**Ionisation energy and band gap across films that contain zinc**

Here is a table of 12 films that contain zinc with their ionisation energy and band gap, all calculated with r2SCAN in the unnamed code. All structures used here come from an earlier relaxation with PBEsol.

| crystal | crystal structure | film | ionisation energy (eV) | band gap (eV) |
|---|---|---|---|---|
| Zn3CdO4(11-20) | P3m1 | 6.6 Å | 6.11 | 1.48 |
| ZnGeO3(11-20) | R-3 | 7.5 Å | 7.52 | 2.55 |
| ScZnAlO4(11-20) | R3m | 6.4 Å | 6.36 | 3.75 |
| ZnHgTeSe(11-20) | R3m | 8.6 Å | 5.51 | 1.26 |
| Zn2CdHgS4(11-20) | P3m1 | 3.9 Å | 6.34 | 2.77 |
| Zn3Hg2S5(11-20) | R3m | 7.8 Å | 6.11 | 1.83 |
| ZnGa2S4(101) | I-42m | 4.6 Å | 6.59 | 2.48 |
| MgZn2CuO4(110) | – | 8 Å, Mg at the surface | 4.86 | 1.36 |
| Mg2Zn3S5(11-20) | R3m | 7.7 Å | 6.45 | 3.41 |
| Zn2CuPbO4(110) | – | 8 Å, Pb at the surface | 4.79 | 0.37 |
| Zn4Se3S(11-20) | R3m | 9.8 Å | 6.01 | 2.50 |
| SrZn2Sb2(11-20) | P-3m1 | 6.7 Å | 3.89 | 0.67 |

The highest ionisation energy in the table belongs to ZnGeO3(11-20) (7.52 eV), and the lowest to SrZn2Sb2(11-20) (3.89 eV). Crystals with a higher ionisation energy tend to have a larger band gap as well, though this is a tendency rather than a strict rule. An example that does not fit is ZnGeO3(11-20) against ScZnAlO4(11-20): 7.52 eV against 6.36 eV in ionisation energy, but 2.55 eV against 3.75 eV in band gap, so the band gap of ZnGeO3(11-20) is smaller.